Listed below are the volumes per atom of 12 crystals of space group Cm, as calculated with PBEsol using VASP. The mean atomic mass depends only on the chemical formula and is therefore not a result of the calculations.

| crystal | mean atomic mass (u) | volume per atom (Å³) |
|---|---|---|
| Sc3Al3In2N8 | 34.84 | 10.784 |
| AlGa3InAs3P2 | 63.77 | 22.660 |
| AlGa2InS6 | 47.36 | 19.753 |
| Sn2TeSe | 111.00 | 28.794 |
| Li4As3PSe8 | 57.20 | 20.256 |
| Rb2IBrO6 | 47.37 | 17.767 |
| GeSn3O8 | 46.40 | 12.969 |
| Al2In6SbAsP6 | 70.34 | 25.345 |
| In4Br2N3Cl | 69.66 | 21.651 |
| GeSnSb2Te5 | 119.21 | 31.063 |
| Ge3Sn2Te4Se | 104.47 | 27.616 |
| Zr7HfS4 | 78.77 | 19.627 |

The volumes per atom and mean atomic masses in the table are broadly correlated: crystals with a larger volume per atom mostly show a higher mean atomic mass. An exception to this trend is AlGa3InAs3P2: its volume per atom is larger than that of Zr7HfS4 (22.660 Å³ vs 19.627 Å³), yet its mean atomic mass is lower (63.77 u vs 78.77 u).